**Crystals of two elements: density of states near the Fermi level, mean nearest-neighbour distance, formation energy and density**

This table covers 12 crystals of two elements. For each, it gives the density of states near the Fermi level, mean nearest-neighbour distance, formation energy and density, calculated with PBEsol in VASP.

```
crystal,structure,DOS within 0.2 eV of the Fermi level (states/eV per atom),mean nearest-neighbour distance (Å),formation energy (eV/atom),density (g/cm³)
Fe3N,P-6m2,1.22,2.05,-0.10,8.33
Ti4C3,R-3m,0.75,2.06,-0.54,4.37
Ti2N,P-31m,0.84,2.07,-1.42,5.09
CoRh,Cmcm,1.47,2.41,0.08,11.04
CrSi2,fluorite,0.87,2.42,0.14,4.10
Co7Ni,Pmm2,0.82,2.43,-0.01,9.48
Zn3As2,Pn-3m,0.19,2.53,0.07,5.76
HfGe,Cmcm,0.31,2.64,-0.71,11.76
TiAl,P2/m,0.71,2.71,-0.33,3.91
AgPt,Pmmn,0.44,2.76,0.00,16.01
AgPt,Pm,0.60,2.77,-0.01,16.10
Mg2Al5,I4/mmm,0.39,2.87,0.00,2.46
```

The density of states near the Fermi level largely runs against the mean nearest-neighbour distance. Crystals with a larger mean nearest-neighbour distance mostly show a lower density of states near the Fermi level. An exception is AgPt (Pm). Its mean nearest-neighbour distance of 2.77 Å is larger than the 2.53 Å of Zn3As2. Its density of states near the Fermi level of 0.60 states/eV per atom is higher than the 0.19 states/eV per atom of Zn3As2. The largest mean nearest-neighbour distance in the table belongs to Mg2Al5 (2.87 Å). The smallest mean nearest-neighbour distance belongs to Fe3N (2.05 Å). With similar mean nearest-neighbour distances of 2.41 Å and 2.42 Å, CoRh and CrSi2 still differ in density of states near the Fermi level, at 1.47 states/eV per atom and 0.87 states/eV per atom.